This table contains the volume per atom and shear modulus of 16 crystals of space group Pm-3m. All values were obtained from calculations with SevenNet-0 in SevenNet 0.13.0.

```
crystal      volume per atom (Å³)  shear modulus (GPa)
Te                          32.74                  6.4
LiPd2Bi                     17.65                 10.4
Ca3GeAs                     33.63                 15.2
Sr4Te3Se                    36.36                 18.8
Pb4Se3S                     29.33                 19.9
Mn4Co8Pb3Sb                 14.00                 29.9
CaMg3Se4                    22.47                 30.0
Co3PbC                      11.89                 35.5
PdCu3N                      11.67                 35.6
Ge4Te3Se                    26.17                 36.3
Ta4N                        16.07                 36.9
Ca3GeN                      22.57                 38.3
V4N                         11.69                 60.2
Sc3InN4                     11.88                101.6
Sc3AlN4                     10.81                121.8
Nb3VC4                      10.96                123.0
```

Crystals with a higher shear modulus tend to have a smaller volume per atom, although the relation is not strict. Compared with Mn4Co8Pb3Sb, Ge4Te3Se has the higher shear modulus (36.3 GPa against 29.9 GPa) and nevertheless the larger volume per atom (26.17 Å³ against 14.00 Å³), contrary to the tendency. Another case of this kind concerns Ca3GeN and Co3PbC. Of the two, Ca3GeN has the higher shear modulus, 38.3 GPa as opposed to 35.5 GPa, whereas its volume per atom is larger: 22.57 Å³ against 11.89 Å³ for Co3PbC. In shear modulus, PdCu3N and Ge4Te3Se are almost equal, at 35.6 GPa and 36.3 GPa. In volume per atom, by contrast, they differ distinctly, at 11.67 Å³ and 26.17 Å³.